**Films with (11-20) faces: mean nearest-neighbour distance and surface energy**

Values of mean nearest-neighbour distance and surface energy for 15 films with (11-20) faces are given below. They were calculated with UPET at the PET-MAD-S 1.6+D3(BJ) level.

```
crystal             crystal structure    film  mean nearest-neighbour distance (Å)  surface energy (J/m²)
VAlC2(11-20)                      R3m   6.5 Å                               1.8519                    2.3
MgZnO2(11-20)                    P3m1   6.6 Å                               1.9010                    1.6
Al4C3(11-20)                     R-3m   6.7 Å                               1.9402                    2.2
YAlN2(11-20)                     R-3m   9.6 Å                               1.9926                    2.1
ZnS(11-20)                     P6_3mc   9.5 Å                               2.2772                    0.7
Zn2TeS(11-20)                     R3m   4.1 Å                               2.3386                    0.4
AlGa4As5(11-20)                   R3m   4.0 Å                               2.4017                    0.7
Al2SbP(11-20)                     R3m   8.2 Å                               2.4193                    0.8
Al5SbAs3P(11-20)                  R3m   6.1 Å                               2.4220                    0.9
Al2Ga2InAs5(11-20)                R3m   6.2 Å                               2.4515                    0.9
AlInAs2(11-20)                    R3m   8.4 Å                               2.4767                    0.8
ZnHgTeSe(11-20)                   R3m   4.3 Å                               2.5093                    0.3
AlGa2InSb4(11-20)                P3m1  11.0 Å                               2.6579                    0.6
SrMg2Bi2(11-20)                 P-3m1   7.2 Å                               2.9849                    0.8
K5Br2Cl3(11-20)                  R-3m   4.5 Å                               3.0171                    0.3
```

Where the surface energy is higher, the mean nearest-neighbour distance is mostly smaller. Al2Ga2InAs5(11-20) and ZnS(11-20) go against this tendency. Al2Ga2InAs5(11-20) has the higher surface energy of the two (0.9 J/m² against 0.7 J/m²). Yet its mean nearest-neighbour distance is larger: 2.4515 Å against 2.2772 Å. AlInAs2(11-20) and Zn2TeS(11-20) also break the trend. The surface energy is higher for AlInAs2(11-20): 0.8 J/m² against 0.4 J/m². The mean nearest-neighbour distance of AlInAs2(11-20) is nevertheless larger than that of Zn2TeS(11-20), at 2.4767 Å against 2.3386 Å.